**Results for crystals of three elements: net spin moments per atom**

This table holds calculated net spin moments per atom for 7 crystals of three elements. The calculations used HSE03 and were run in VASP. The geometries come from a prior relaxation carried out with rev-vdW-DF2. Unlike the other columns, the mean atomic mass follows from the formula alone and needs no calculation.

```json
[
  {"crystal": "Cr2I3Cl3", "structure": "Amm2", "mean atomic mass (u)": 74, "net moment per atom (μB)": 0.75},
  {"crystal": "Ti2I3Cl3", "structure": "Amm2", "mean atomic mass (u)": 73, "net moment per atom (μB)": 0.00},
  {"crystal": "MoSn2S6", "structure": "C2/m", "mean atomic mass (u)": 58, "net moment per atom (μB)": 0.22},
  {"crystal": "CrSBr", "structure": "Pmmn", "mean atomic mass (u)": 55, "net moment per atom (μB)": 1.00},
  {"crystal": "MnPS3", "structure": "C2/m", "mean atomic mass (u)": 36, "net moment per atom (μB)": 0.00},
  {"crystal": "CrPS4", "structure": "C2/m", "mean atomic mass (u)": 35, "net moment per atom (μB)": 0.50},
  {"crystal": "FeH2O2", "structure": "P-3m1", "mean atomic mass (u)": 18, "net moment per atom (μB)": 0.80}
]
```

Crystals that contain chromium (3 of them) average 0.75 μB in net spin moment per atom, while the others average 0.26 μB. Knowing the net spin moment per atom of a crystal in this set says little about its mean atomic mass.